**Elastic constant C11 and estimated Vickers hardness across a set of crystals that contain indium**

For this exercise we calculated the elastic constant C11 and estimated Vickers hardness of 9 crystals that contain indium with optB88-vdW, using CP2K, and collected the results in the table.

| crystal | structure | C11 (GPa) | estimated Vickers hardness (GPa) |
|---|---|---|---|
| InAlN2 | P3m1 | 249.3 | 11.4 |
| AlInAsP | P3m1 | 108.8 | 5.0 |
| AlGaInAs3 | P3m1 | 103.6 | 4.9 |
| AlInSbAs | P3m1 | 85.0 | 3.8 |
| AlIn2Sb2P | I-4m2 | 83.2 | 3.7 |
| AlGaInSb3 | P3m1 | 75.9 | 3.6 |
| AlIn2Sb2As | I-4m2 | 78.0 | 3.4 |
| InBSb2 | R3m | 68.1 | 3.3 |
| In2SbAs | R3m | 70.2 | 3.0 |

Of the crystals in the table, InAlN2 has the highest estimated Vickers hardness, 11.4 GPa, and In2SbAs has the lowest, 3.0 GPa. Compare the estimated Vickers hardness with the elastic constant C11: where one is higher, the other is usually higher too. AlGaInSb3 and AlIn2Sb2As go against this. The estimated Vickers hardness is higher for AlGaInSb3 (3.6 GPa) than for AlIn2Sb2As (3.4 GPa), whereas the elastic constant C11 of AlGaInSb3, 75.9 GPa, is lower than that of AlIn2Sb2As, 78.0 GPa.